## Computed volume per atom and density, crystals of space group Amm2 that contain nitrogen

Below are volume per atom and density of 8 crystals of space group Amm2 that contain nitrogen. All values come from r2SCAN calculations run in VASP.

| crystal | volume per atom (Å³) | density (g/cm³) |
|---|---|---|
| CsSN | 26.1 | 3.8 |
| ZrNb2N3 | 11.3 | 7.8 |
| Nb2CN | 11.2 | 7.9 |
| TaNbVCN2 | 10.9 | 9.3 |
| TaNb2N3 | 10.8 | 10.4 |
| TaNb4VN6 | 10.3 | 9.2 |
| TiW2CN2 | 10.2 | 12.4 |
| TaVWN3 | 9.9 | 12.8 |

Where the density is higher, the volume per atom is smaller in most cases. TaNbVCN2 and TaNb4VN6 run against this: TaNbVCN2 has the higher density (9.3 g/cm³ against 9.2 g/cm³), yet its volume per atom is larger, 10.9 Å³ against 10.3 Å³. The volume per atom spans 9.9 Å³ (TaVWN3) to 26.1 Å³ (CsSN).